Crystals of space group Pmm2 that contain selenium compared by lattice parameter a, minimum optical phonon frequency and shear modulus

Listed here are 9 crystals of space group Pmm2 that contain selenium together with their lattice parameter a, minimum optical phonon frequency and shear modulus, each obtained from a PET-OMAD-S calculation in UPET 0.3.1.

| crystal | a (Å) | min. optical phonon at Γ (cm⁻¹) | shear modulus (GPa) |
|---|---|---|---|
| Mg2Hg2Te2SeS | 4.39 | 15.5 | 12 |
| Cd8Te6SeS | 4.49 | 19.6 | 14 |
| CdHgTeSe | 4.46 | 20.0 | 13 |
| BeCdTeSe | 4.00 | 64.3 | 24 |
| Cd2Hg2Te2SeS | 4.41 | 15.1 | 12 |
| BeCdSeS | 3.74 | 82.7 | 29 |
| MgZn5Se6 | 4.01 | 41.8 | 25 |
| Mg2CdHgSe4 | 4.28 | 24.5 | 13 |
| ZnCdTeSe | 4.25 | 46.0 | 18 |

Crystals with a higher minimum optical phonon frequency tend to have a higher shear modulus as well, though the trend is not strict. Compare Mg2CdHgSe4 with Cd8Te6SeS. The former has the higher minimum optical phonon frequency, 24.5 cm⁻¹ against 19.6 cm⁻¹, but its shear modulus is lower, 13 GPa against 14 GPa.